Each row gives the calculated band gap, maximum zone-centre phonon frequency without LO shift and volume per atom for one of 8 crystals that contain calcium. The calculations used PBE, run in VASP.

| crystal | structure | band gap (eV) | max. phonon at Γ, no LO shift (cm⁻¹) | volume per atom (Å³) |
|---|---|---|---|---|
| CaZn3Se4 | Amm2 | 1.28 | 253 | 27.7 |
| Na3CaYSe4 | P-43m | 2.48 | 257 | 31.4 |
| CaPdCl6 | R-3 | 1.16 | 305 | 25.3 |
| BaCa2AsP | P4mm | 1.65 | 308 | 36.7 |
| BaCaYAsO6 | F-43m | 3.41 | 752 | 13.6 |
| CaTiAl2O6 | R32 | 2.17 | 784 | 9.9 |
| Ca2ZrPbO6 | Fm-3m | 2.66 | 803 | 14.6 |
| Ca2OsH6 | Fm-3m | 2.66 | 1928 | 10.5 |

The highest maximum zone-centre phonon frequency without LO shift in the table belongs to Ca2OsH6 (1928 cm⁻¹), the lowest to CaZn3Se4 (253 cm⁻¹). The volume per atom and the maximum zone-centre phonon frequency without LO shift broadly move in opposite directions across the table. The trend does not hold for BaCa2AsP against CaZn3Se4. Although BaCa2AsP has a larger volume per atom, 36.7 Å³ compared with 27.7 Å³, its maximum zone-centre phonon frequency without LO shift of 308 cm⁻¹ is higher than the 253 cm⁻¹ of CaZn3Se4.